### Values of density, formation energy, band gap and net spin moment per atom for crystals that contain sodium

The density, formation energy, band gap and net spin moment per atom shown here for 8 crystals that contain sodium come from PBE calculations run in VASP 6.6.1.

| crystal | density (g/cm³) | formation energy (eV/atom) | band gap (eV) | net moment per atom (μB) |
|---|---|---|---|---|
| NaTiNb2O6 (P4/mmm) | 4.661 | -2.242 | 0.00 | 0.2 |
| NaLiTi4O8 (F-43m) | 3.660 | -2.813 | 0.00 | 0.0 |
| Na2MoBr3Cl3 (R3m) | 2.936 | -1.131 | 0.00 | 0.2 |
| NaEuCd2 (P4/mmm) | 5.802 | -0.202 | 0.00 | 1.8 |
| NaEuTl2 (P4/mmm) | 8.188 | -0.256 | 0.00 | 1.8 |
| NaVP2S7 (C2) | 2.046 | -0.530 | 0.16 | 0.2 |
| Na2HfCoO4 (C2/m) | 6.158 | -2.115 | 0.37 | 0.4 |
| Na2MnO3 (C2/m) | 3.852 | -1.737 | 1.37 | 0.5 |

The net spin moment per atom and the density mostly move together, so a larger net spin moment per atom usually means a higher density. Compare NaVP2S7 with NaLiTi4O8. Although the net spin moment per atom of NaVP2S7 is larger (0.2 μB against 0.0 μB), its density is lower, at 2.046 g/cm³ against 3.660 g/cm³. Band gaps calculated with PBE are usually smaller than measured ones.